## Calculated minimum optical phonon frequency and maximum zone-centre phonon frequency without LO shift for crystals that contain tantalum

Listed below are minimum optical phonon frequency and maximum zone-centre phonon frequency without LO shift of 13 crystals that contain tantalum. All values were calculated with MACE-MPA-0+D3(BJ) using MACE.

| crystal | structure | min. optical phonon at Γ (cm⁻¹) | max. phonon at Γ, no LO shift (cm⁻¹) |
|---|---|---|---|
| TaSbO5 | I4mm | -158 | 967.1 |
| TaSbO5 | Amm2 | 40 | 873.9 |
| MgTaNbO6 | P4_2nm | -45 | 861.3 |
| CsLiTa2O6 | Fm-3m | -219 | 860.0 |
| YTaO4 | P2_1/c | 53 | 846.2 |
| Rb2TaNbO6 | Pm | -98 | 823.6 |
| Mg2TaAlO6 | P4/mmm | -185 | 819.5 |
| LaMg2TaO6 | R-3 | 68 | 754.4 |
| ScTaPb2O6 | P4/mmm | -129 | 753.7 |
| Ba2TaBiO6 | R-3 | 31 | 741.7 |
| Ba2TaGaN4 | P4mm | 71 | 729.4 |
| Sr2TaBiO6 | P2_1/c | -149 | 725.7 |
| YTaO4 | P-4m2 | -125 | 672.4 |

Of all entries, Ba2TaGaN4 has the highest minimum optical phonon frequency (71 cm⁻¹) and CsLiTa2O6 the lowest (-219 cm⁻¹). Knowing the minimum optical phonon frequency of a crystal here says little about its maximum zone-centre phonon frequency without LO shift. As usual, negative values in the phonon table mark imaginary frequencies, so the structure is not stable in its present form.